# Calculated formation energy, elastic constant C33, shear modulus and elastic constant C12 for crystals that contain carbon

Each row holds one of 10 crystals that contain carbon, with its formation energy, elastic constant C33, shear modulus and elastic constant C12 as calculated by HSE06 in the unnamed code.

```
crystal,formation energy (eV/atom),C33 (GPa),shear modulus (GPa),C12 (GPa)
VMoSi2C4 (P3m1),0.06,457,72.9,159
ZrTa2SiC4 (P3m1),-0.06,259,61.5,147
HfTa2SiC4 (P3m1),-0.06,272,68.1,149
Ti7NbC4 (R3m),-0.78,337,74.0,106
Ti7TaC4 (R3m),-0.79,341,75.0,110
Ca3MgC4N8 (R-3m),-0.83,237,25.7,38
Ti3VC4 (I4/mmm),-0.91,605,224.9,139
Ta6CN2 (P-31m),-0.94,524,147.8,211
V6CN2 (P-31m),-0.95,514,152.3,194
Hf3C2N (I4/mmm),-1.36,561,212.7,133
```

VMoSi2C4 has the highest formation energy in the table, at 0.06 eV/atom, and Hf3C2N has the lowest, at −1.36 eV/atom. As a rule, though not without exceptions, the shear modulus is lower where the formation energy is higher.

Compare VMoSi2C4 with Ca3MgC4N8: VMoSi2C4 has a higher formation energy (0.06 eV/atom against −0.83 eV/atom), and still its shear modulus is higher (72.9 GPa against 25.7 GPa). Averaged over the 3 crystals that contain silicon, the formation energy comes to −0.02 eV/atom. The other crystals give a mean of −0.94 eV/atom.